### Record of densities of states near the Fermi level for crystals of the NiAs type

Runs in VASP 6.6.1 with SCAN gave the densities of states near the Fermi level of the 8 crystals of the NiAs type listed in the table. Before these runs, the structures had been relaxed using PBE. The mean atomic mass in the table was not calculated in these runs. It follows from the formula.

```
crystal,DOS within 0.2 eV of the Fermi level (states/eV per atom),mean atomic mass (u)
LuTe,0.79,151.28
LaTe,0.64,133.25
TcN,0.62,55.50
TiN,0.36,30.94
GaTe,0.28,98.66
ZrN,0.26,52.62
HfN,0.25,96.25
SiC,0.10,20.05
```

Crystals with a higher mean atomic mass mostly had a higher density of states near the Fermi level as well. Against this tendency, the density of states near the Fermi level of HfN (0.25 states/eV per atom) was lower than that of TiN (0.36 states/eV per atom), even though HfN had the higher mean atomic mass (96.25 u against 30.94 u). At the top of the range for density of states near the Fermi level stood LuTe with 0.79 states/eV per atom, and at the bottom stood SiC with 0.10 states/eV per atom. Mean density of states near the Fermi level: 0.57 states/eV per atom for the 3 crystals that contain tellurium, 0.32 states/eV per atom for the others.